# The transverse speed of sound, estimated Vickers hardness and minimum direct gap of crystals of three elements

The table below lists the transverse speed of sound, estimated Vickers hardness and minimum direct gap of 7 crystals of three elements, all calculated with PBEsol in the unnamed plane-wave code.

```json
[
  {"crystal": "AlGa5N6", "structure": "P3m1", "transverse speed of sound (km/s)": 4.4, "estimated Vickers hardness (GPa)": 16.4, "minimum direct gap (eV)": 2.11},
  {"crystal": "AlIn3N4", "structure": "P3m1", "transverse speed of sound (km/s)": 3.1, "estimated Vickers hardness (GPa)": 9.2, "minimum direct gap (eV)": 0.23},
  {"crystal": "Ga7As3P4", "structure": "R3", "transverse speed of sound (km/s)": 3.2, "estimated Vickers hardness (GPa)": 7.4, "minimum direct gap (eV)": 1.20},
  {"crystal": "Ga3InP4", "structure": "Cm", "transverse speed of sound (km/s)": 3.2, "estimated Vickers hardness (GPa)": 6.8, "minimum direct gap (eV)": 1.00},
  {"crystal": "Al5As2P3", "structure": "I-4m2", "transverse speed of sound (km/s)": 3.8, "estimated Vickers hardness (GPa)": 6.5, "minimum direct gap (eV)": 1.43},
  {"crystal": "AlInP2", "structure": "R3m", "transverse speed of sound (km/s)": 3.2, "estimated Vickers hardness (GPa)": 5.7, "minimum direct gap (eV)": 1.54},
  {"crystal": "InAlSb2", "structure": "R3m", "transverse speed of sound (km/s)": 2.2, "estimated Vickers hardness (GPa)": 3.7, "minimum direct gap (eV)": 0.40}
]
```

On the whole, a larger minimum direct gap goes with a higher transverse speed of sound in this table. AlInP2 and Al5As2P3 run against this tendency: the minimum direct gap of AlInP2 is larger (1.54 eV against 1.43 eV), yet its transverse speed of sound is lower (3.2 km/s against 3.8 km/s). Of all the entries, AlGa5N6 reaches the largest minimum direct gap and AlIn3N4 the smallest minimum direct gap, at 2.11 eV and 0.23 eV respectively. A mean minimum direct gap of 0.79 eV is found for the 4 crystals that contain indium, compared with 1.58 eV for the others.